This section reports calculated density, formation energy, density of states near the Fermi level and volume per atom for 9 crystals of two elements. All values were obtained with PBE as implemented in VASP.

| crystal | structure | density (g/cm³) | formation energy (eV/atom) | DOS within 0.2 eV of the Fermi level (states/eV per atom) | volume per atom (Å³) |
|---|---|---|---|---|---|
| TaCu | WC type | 13.0 | 0.2559 | 0.65 | 15.66 |
| TiS | rock salt | 4.3 | −1.2043 | 1.04 | 15.32 |
| Ni3Bi4 | C2/m | 11.2 | 0.0127 | 0.49 | 21.52 |
| AgAs2 | I4/mcm | 7.1 | 0.2698 | 0.38 | 20.02 |
| Pd2Pt3 | R-3m | 17.2 | −0.0292 | 1.90 | 15.44 |
| GeSn | P2 | 6.7 | 0.1623 | 0.45 | 23.88 |
| CuSe | NiAs type | 6.9 | −0.0608 | 0.64 | 17.23 |
| LiSi2 | CdI2 type | 1.9 | 0.0558 | 0.39 | 18.49 |
| Ge3Sn4 | C2/m | 6.4 | 0.1823 | 0.48 | 25.55 |

Crystals with a higher density of states near the Fermi level tend to have a smaller volume per atom, although the relation is not strict. Not every pair follows the trend, however. Ge3Sn4 has a higher density of states near the Fermi level than AgAs2, with 0.48 states/eV per atom compared with 0.38 states/eV per atom, but its volume per atom of 25.55 Å³ is larger than the 20.02 Å³ of AgAs2. Another exception is found for Ni3Bi4 and LiSi2. Although Ni3Bi4 has the higher density of states near the Fermi level, at 0.49 states/eV per atom against 0.39 states/eV per atom, its volume per atom of 21.52 Å³ is larger than the 18.49 Å³ obtained for LiSi2. No crystal in the table exceeds the volume per atom of Ge3Sn4, which is 25.55 Å³, and none falls below that of TiS, which is 15.32 Å³.